Calculated mean nearest-neighbour distance, formation energy and density for crystals that contain arsenic

Below are calculated values of the mean nearest-neighbour distance, formation energy and density for 17 crystals that contain arsenic. The method throughout was MACE-MPA-0, run in MACE. No calculation was needed for the mean atomic mass, which is fixed by the formula.

| crystal | mean nearest-neighbour distance (Å) | formation energy (eV/atom) | mean atomic mass (u) | density (g/cm³) |
|---|---|---|---|---|
| Li5TiAs2N (P4/mmm) | 2.24 | -0.678 | 27.38 | 3.26 |
| Al3InAsP3 (Amm2) | 2.42 | -0.473 | 45.45 | 3.33 |
| Al4Sb2AsN (R3m) | 2.32 | -0.189 | 55.05 | 4.02 |
| AlGa2As3 (Cc) | 2.48 | -0.398 | 65.20 | 4.58 |
| Cd2GeSnAsP3 (Pc) | 2.46 | -0.068 | 73.00 | 4.69 |
| Al2Ga6SbAs7 (P3m1) | 2.49 | -0.346 | 69.91 | 4.77 |
| GaInAsP (Ima2) | 2.48 | -0.286 | 72.61 | 4.78 |
| SrCdAs2O7 (P-1) | 1.84 | -1.834 | 41.99 | 4.81 |
| Ga5Sb4As (I-4) | 2.60 | -0.186 | 91.06 | 5.30 |
| GaB3SbAs3 (Ima2) | 2.17 | 0.197 | 56.08 | 5.44 |
| Ca3Ag3SbAsP (P-6) | 2.85 | -0.724 | 74.61 | 5.51 |
| In3As2N (Cmc2_1) | 2.36 | -0.108 | 84.72 | 5.88 |
| Cd2AsI (R-3m) | 2.93 | -0.263 | 106.66 | 6.32 |
| MnCoAs (Pmm2) | 2.38 | -0.176 | 62.93 | 7.96 |
| NbAs (I4_1md) | 2.62 | -0.653 | 83.91 | 7.98 |
| MoAs (P6_3/mmc) | 2.54 | -0.203 | 85.44 | 8.86 |
| TaAsP (C2/m) | 2.49 | -0.545 | 95.62 | 9.40 |

The highest density in the table belongs to TaAsP (9.40 g/cm³), and the lowest to Li5TiAs2N (3.26 g/cm³). By and large, the density rises with the mean atomic mass. Crystals whose mean atomic mass is higher tend to have a density that is higher.

It does not hold for Cd2GeSnAsP3 against GaB3SbAs3: mean atomic mass 73.00 u against 56.08 u, but density 4.69 g/cm³ against 5.44 g/cm³, so the density of Cd2GeSnAsP3 is lower. Cd2GeSnAsP3 is less dense than GaB3SbAs3 despite its heavier atoms, because they take up more room (25.8 Å³ per atom against 17.1 Å³). The same happens with Ga5Sb4As and MnCoAs. With 91.06 u for Ga5Sb4As against 62.93 u for MnCoAs, Ga5Sb4As has the higher mean atomic mass, and still its density (5.30 g/cm³) is lower than that of MnCoAs (7.96 g/cm³). Although the atoms of Ga5Sb4As are heavier than those of MnCoAs, Ga5Sb4As comes out less dense. The reason is volume per atom: 28.5 Å³ against 13.1 Å³. Splitting the table, the 4 crystals that contain aluminium average 4.17 g/cm³ in density, and the rest average 6.17 g/cm³.